Using VASP 6.6.1 with r2SCAN, I obtained the minimum direct gap, density and maximum zone-centre phonon frequency without LO shift of 6 crystals of four elements, listed in the table below.

| crystal | minimum direct gap (eV) | density (g/cm³) | max. phonon at Γ, no LO shift (cm⁻¹) |
|---|---|---|---|
| NbPbAsO6 (P312) | 1.556 | 6.348 | 739 |
| AlGaB2N4 (R3m) | 4.070 | 4.310 | 1162 |
| GaIn2As2P (Imm2) | 0.459 | 5.198 | 323 |
| AlGa2As2P (P3m1) | 1.541 | 4.379 | 416 |
| YAl2GaN4 (P-42m) | 2.997 | 4.484 | 715 |
| AlInAsP (Pmn2_1) | 1.766 | 4.251 | 421 |

In general, the minimum direct gap is larger where the maximum zone-centre phonon frequency without LO shift is higher, though not in every case. The tendency does not hold for NbPbAsO6 and YAl2GaN4. The maximum zone-centre phonon frequency without LO shift of NbPbAsO6 is higher (739 cm⁻¹, against 715 cm⁻¹ for YAl2GaN4). Its minimum direct gap is smaller (1.556 eV, against 2.997 eV). The smallest minimum direct gap in this set is that of GaIn2As2P (0.459 eV), and the largest is that of AlGaB2N4 (4.070 eV).